Formation energy, density and volume per atom across crystals that contain sulfur

The formation energy, density and volume per atom in this table come from PBE+D3(BJ) calculations in GPAW and cover 13 crystals that contain sulfur. The mean atomic mass needs no calculation and follows directly from each formula.

| crystal | structure | formation energy (eV/atom) | density (g/cm³) | volume per atom (Å³) | mean atomic mass (u) |
|---|---|---|---|---|---|
| GeS2 | Pa-3 | -0.1251 | 4.283 | 17.674 | 45.58 |
| TiVWMoS8 | Pmm2 | -1.0218 | 5.086 | 17.280 | 52.92 |
| Mo2SeS3 | P3m1 | -0.9293 | 5.700 | 17.821 | 61.18 |
| TiSnTeS3 | P3m1 | -0.8099 | 4.831 | 22.361 | 65.06 |
| V3ReSe4S4 | P-6m2 | -0.7020 | 6.025 | 17.986 | 65.26 |
| HfSn3S8 | C2/m | -0.8102 | 4.884 | 22.413 | 65.92 |
| ZrHf2SnS8 | P2/m | -1.3765 | 5.186 | 21.973 | 68.62 |
| Sn2SeS3 | P2_1/m | -0.5055 | 4.923 | 23.195 | 68.76 |
| Mo4TeSe2S5 | Pm | -0.8227 | 6.159 | 18.639 | 69.14 |
| MoSnSe3S | Cm | -0.3164 | 6.108 | 21.915 | 80.61 |
| TiW3Se6S2 | P3m1 | -0.7473 | 8.112 | 19.401 | 94.78 |
| TaSeS | P-3m1 | -1.0011 | 8.191 | 19.730 | 97.33 |
| TaW3Se4S4 | P3m1 | -0.8023 | 8.606 | 18.919 | 98.05 |

On the whole, density rises with mean atomic mass in this table, with some exceptions. HfSn3S8 does not fit the trend. Compared with Mo2SeS3, its mean atomic mass is higher (65.92 u against 61.18 u), while its density is lower (4.884 g/cm³ against 5.700 g/cm³). I would have expected HfSn3S8 to be denser than Mo2SeS3, given its heavier atoms. Its volume per atom is larger, though (22.413 Å³ against 17.821 Å³), and with density equal to mean atomic mass over volume per atom, that explains the result. The 8 crystals that contain selenium have a mean density of 6.728 g/cm³. The others average 4.854 g/cm³. Of all entries, TaW3Se4S4 has the highest density, at 8.606 g/cm³, and GeS2 has the lowest, at 4.283 g/cm³.